The table below covers 12 crystals of four elements. For each one it gives the minimum optical phonon frequency, formation energy and maximum zone-centre phonon frequency without LO shift as I computed them with PBE in the unnamed plane-wave code.

| crystal | min. optical phonon at Γ (cm⁻¹) | formation energy (eV/atom) | max. phonon at Γ, no LO shift (cm⁻¹) |
|---|---|---|---|
| KTi2AlO6 (P4/mmm) | -335.41 | -2.27 | 902.2 |
| YScAl2O6 (P-3m1) | 118.79 | -3.21 | 791.6 |
| Ba2YNbO6 (Fm-3m) | -89.52 | -3.10 | 775.2 |
| AlGaSeO6 (P-42_1m) | 127.14 | -1.50 | 774.9 |
| Al4As2PN (Cm) | 76.71 | -0.55 | 615.2 |
| Cs2ZrCl2F4 (P4/mmm) | -35.53 | -2.60 | 580.3 |
| CsTlClF2 (Imm2) | -37.87 | -1.94 | 354.9 |
| Hf2Si2PBr (P4mm) | 88.88 | -0.71 | 329.6 |
| Zr2Ge2TeO (P4mm) | -191.05 | -0.98 | 319.8 |
| Zn4Hg4SeS7 (P3m1) | 17.78 | -0.44 | 312.8 |
| GaInSbP (P222_1) | 48.94 | -0.16 | 283.5 |
| Cs2GaCuI6 (Fm-3m) | -52.60 | -0.89 | 111.4 |

- I get the highest formation energy for GaInSbP, -0.16 eV/atom, and the lowest formation energy for YScAl2O6, -3.21 eV/atom.
- As a rough trend, the entries with a higher maximum zone-centre phonon frequency without LO shift have a lower formation energy.
- I'd point to Al4As2PN and Zr2Ge2TeO as one exception. The maximum zone-centre phonon frequency without LO shift is 615.2 cm⁻¹ for Al4As2PN and 319.8 cm⁻¹ for Zr2Ge2TeO, while the formation energy is -0.55 eV/atom for Al4As2PN and -0.98 eV/atom for Zr2Ge2TeO, so the formation energy of Al4As2PN is higher despite its higher maximum zone-centre phonon frequency without LO shift.
- I get a mean formation energy of -0.47 eV/atom for the 3 crystals that contain phosphorus and -1.88 eV/atom for all others.

A negative frequency in this table stands for an imaginary one. Where I see one, I read it as a sign that the structure is not stable as it is.